Films that contain oxygen: net spin moment per atom and electron affinity

We calculate the net spin moment per atom and electron affinity of 6 films that contain oxygen with PBEsol, running the unnamed code, and collect the results in this table.

| crystal | crystal structure | film | net moment per atom (μB) | electron affinity (eV) |
|---|---|---|---|---|
| Mn2As2O7(110) | C2/m | 10.4 Å | 0.91 | 4.643 |
| GdNbO4(001) | I4_1/a | 8.3 Å | 1.17 | 4.091 |
| GdScO3(001) | Pnma | 10.9 Å | 1.40 | 2.729 |
| LuCrO3(100) | Pnma | 8.2 Å | 0.60 | 3.624 |
| NbNiO4(001) | P2/c | 9.9 Å | 0.17 | 6.705 |
| Gd2O3(0001) | P-3m1 | 11.7 Å | 2.80 | 2.852 |

Crystals with a larger electron affinity mostly have a smaller net spin moment per atom. The tendency does not hold for Mn2As2O7(110) and LuCrO3(100). Although Mn2As2O7(110) has a larger electron affinity (4.643 eV, against 3.624 eV for LuCrO3(100)), its net spin moment per atom of 0.91 μB is larger than the 0.60 μB of LuCrO3(100). The 3 crystals that contain gadolinium have a mean electron affinity of 3.224 eV. The others average 4.991 eV.